For 7 crystals of four elements, the table gives the formation energy, density and volume per atom as calculated in SevenNet at the SevenNet-l3i5 level. Unlike the other columns, the mean atomic mass is fixed by the formula alone.

```
crystal              mean atomic mass (u)  formation energy (eV/atom)  density (g/cm³)  volume per atom (Å³)
TiFeCu2Se4 (I-42m)                   68.3                     -0.4150            5.077                22.350
CdPbSeS (I-4m2)                     107.7                     -0.5053            7.019                25.471
TaVCN (R3m)                          64.5                     -0.7915           10.556                10.143
Zr5HfTi4Si6 (Amm2)                   62.2                     -0.8546            5.881                17.550
Y4AlInN6 (Pmmm)                      48.5                     -1.1787            5.915                13.604
Ba2SrSn3O9 (P4/mmm)                  57.5                     -2.1801            6.620                14.421
BaGa2Si2O8 (P-3)                     35.5                     -2.5467            3.745                15.721
```

- The formation energy and the mean atomic mass tend to rise together: a higher formation energy usually comes with a higher mean atomic mass.
- TiFeCu2Se4 and CdPbSeS go against this tendency. TiFeCu2Se4 has the higher formation energy (-0.4150 eV/atom against -0.5053 eV/atom), yet its mean atomic mass is lower: 68.3 u against 107.7 u.
- Of all entries, TiFeCu2Se4 has the highest formation energy (-0.4150 eV/atom) and BaGa2Si2O8 the lowest formation energy (-2.5467 eV/atom).